Crystals that contain palladium: Poisson's ratio, Fermi velocity and shear modulus

For 9 crystals that contain palladium, the following table gives the Poisson's ratio, Fermi velocity and shear modulus as calculated with PBE in VASP 6.6.1.

```
crystal           Poisson's ratio  mean Fermi velocity (×10⁵ m/s)  shear modulus (GPa)
PdSi (CsCl type)            0.422                            8.60                 24.8
PdSi (NiAs type)            0.411                            6.97                 27.8
InCuAgPd (P3m1)             0.368                            8.34                 28.0
NiPdBi2 (P-3m1)             0.356                            6.46                 29.2
CdPd (WC type)              0.366                            7.86                 29.9
NiPdGe2 (Pmm2)              0.367                            6.08                 36.5
NiPd (P-3m1)                0.368                            1.96                 50.3
NiPd (P4/mmm)               0.327                            2.71                 68.9
PdRu (P4/mmm)               0.296                            3.72                111.9
```

The Fermi velocity and the shear modulus mostly pull in opposite directions here: a higher Fermi velocity usually comes with a lower shear modulus. Not every crystal fits, though. PdRu has a higher Fermi velocity than NiPd (P-3m1) (3.72 ×10⁵ m/s against 1.96 ×10⁵ m/s), yet a higher shear modulus (111.9 GPa against 50.3 GPa). On average, the Fermi velocity is 4.30 ×10⁵ m/s for the 4 crystals that contain nickel and 7.10 ×10⁵ m/s for the rest. No crystal here goes above the Fermi velocity of PdSi (CsCl type), which is 8.60 ×10⁵ m/s, or below that of NiPd (P-3m1), which is 1.96 ×10⁵ m/s.